Calculated band gap and density of crystals that contain cadmium

The following table presents calculated values of the band gap and density for 8 crystals that contain cadmium. The calculations were performed in VASP 6.6.1 with PBE.

```json
[
  {"crystal": "CdSi2", "structure": "I4/mcm", "band gap (eV)": 0.0, "density (g/cm³)": 4.75},
  {"crystal": "CdS3", "structure": "Fm-3m", "band gap (eV)": 0.0, "density (g/cm³)": 4.82},
  {"crystal": "Be3Cd", "structure": "Cu3Au type", "band gap (eV)": 0.0, "density (g/cm³)": 5.00},
  {"crystal": "InCd2", "structure": "rutile", "band gap (eV)": 0.0, "density (g/cm³)": 5.83},
  {"crystal": "CdCoCl4", "structure": "Cmmm", "band gap (eV)": 0.4, "density (g/cm³)": 3.73},
  {"crystal": "BeCdS4", "structure": "P2_1/c", "band gap (eV)": 1.6, "density (g/cm³)": 3.90},
  {"crystal": "Mg2CdS3", "structure": "P-3m1", "band gap (eV)": 1.7, "density (g/cm³)": 3.78},
  {"crystal": "CdTeF6", "structure": "Fm-3m", "band gap (eV)": 2.7, "density (g/cm³)": 3.59}
]
```

In most cases, a higher density is accompanied by a smaller band gap. BeCdS4 departs from this tendency: its density is higher than that of CdCoCl4 (3.90 g/cm³ against 3.73 g/cm³), yet its band gap is larger (1.6 eV against 0.4 eV). With values of 3.73 g/cm³ and 3.78 g/cm³, CdCoCl4 and Mg2CdS3 are nearly alike in density, whereas their band gap of 0.4 eV and 1.7 eV sets them clearly apart.